## Computed density and mean nearest-neighbour distance of crystals that contain indium

For 11 crystals that contain indium, the density and mean nearest-neighbour distance listed in the table are results of calculations carried out with Quantum ESPRESSO at the PBEsol level.

```
crystal      structure  density (g/cm³)  mean nearest-neighbour distance (Å)
InCu6AuS4          R-3              7.2                                2.405
In3AsP2             Cc              5.1                                2.557
In4As2PN           I-4              5.7                                2.345
YSc3In2N6         Amm2              6.1                                2.234
GaIn3O6             R3              7.1                                2.047
GaIn3SbP3         Pmm2              5.0                                2.502
AlGa2In2As5        R3m              5.1                                2.487
LiInS           P4/mmm              4.0                                2.514
Ga2In5SbAs6        R3m              5.5                                2.579
Ga3InN4          P-4m2              6.4                                1.980
GaIn3N4             Cm              6.8                                2.048
```

On the whole, the density and the mean nearest-neighbour distance move in opposite directions: where the density is higher, the mean nearest-neighbour distance is usually smaller. One pair that goes against it is InCu6AuS4 and Ga3InN4. Although InCu6AuS4 has the higher density, 7.2 g/cm³ compared with 6.4 g/cm³, its mean nearest-neighbour distance of 2.405 Å is larger than the 1.980 Å of Ga3InN4. LiInS has the lowest density in the table, 4.0 g/cm³, whereas that of InCu6AuS4, 7.2 g/cm³, is the highest.